Calculated change in volume per atom, distance to the site's neighbours, maximum gap near the Fermi level and substitution energy for mercury-doped crystals

The table lists 12 mercury-doped crystals. For each, it gives the change in volume per atom, distance to the site's neighbours, maximum gap near the Fermi level and substitution energy. All values were calculated with r2SCAN in VASP.

| crystal | crystal structure | defect | change in volume (%) | mean distance to neighbours (Å) | max. gap near the Fermi level (eV) | substitution energy (eV) |
|---|---|---|---|---|---|---|
| ZnMoO4 | P2/c | Hg-doped, cell of 24 atoms | 5.08 | 2.2932 | 2.231 | 3.2 |
| NaInSe2 | R-3m | Hg-doped, cell of 28 atoms | 0.32 | 2.8353 | 1.202 | 2.4 |
| Ag3AsSe4 | I-42m | Hg-doped, cell of 32 atoms | 1.06 | 2.6858 | 0.509 | 0.2 |
| CdTe | zinc blende | Hg-doped, cell of 32 atoms | 0.05 | 2.8503 | 1.024 | 0.8 |
| InAgO2 | R-3m | Hg-doped, cell of 28 atoms | 1.30 | 2.3545 | 0.533 | 4.8 |
| BP | zinc blende | Hg-doped, cell of 54 atoms | 3.47 | 2.3064 | 0.668 | 6.0 |
| Al2Ga3InN6 | P3m1 | Hg-doped, cell of 48 atoms | 1.60 | 2.2122 | 1.310 | 5.2 |
| MgTe | wurtzite | Hg-doped, cell of 36 atoms | 0.30 | 2.8538 | 2.347 | 1.8 |
| ScGaCu2O4 | P-3m1 | Hg-doped, cell of 32 atoms | 4.60 | 2.2907 | 1.161 | 4.9 |
| AlGa2InAs4 | Pm | Hg-doped, cell of 32 atoms | 1.20 | 2.6197 | 0.479 | 1.7 |
| CdSe | zinc blende | Hg-doped, cell of 32 atoms | 0.16 | 2.6805 | 0.900 | 1.1 |
| Na3BiO4 | P2/c | Hg-doped, cell of 32 atoms | 2.66 | 2.4346 | 0.650 | 3.1 |

There is an inverse trend here. Where the change in volume per atom is larger, the distance to the site's neighbours is mostly smaller. Hg-doped ZnMoO4 and Hg-doped Al2Ga3InN6 break this trend. Hg-doped ZnMoO4 has the larger change in volume per atom of the two, 5.08 % against 1.60 %. Yet its distance to the site's neighbours is larger: 2.2932 Å against 2.2122 Å. Hg-doped ZnMoO4 has the largest change in volume per atom in the table, at 5.08 %. Hg-doped CdTe has the smallest, at 0.05 %. The defects are neutral. Their energies refer to atoms exchanged with the pure elements.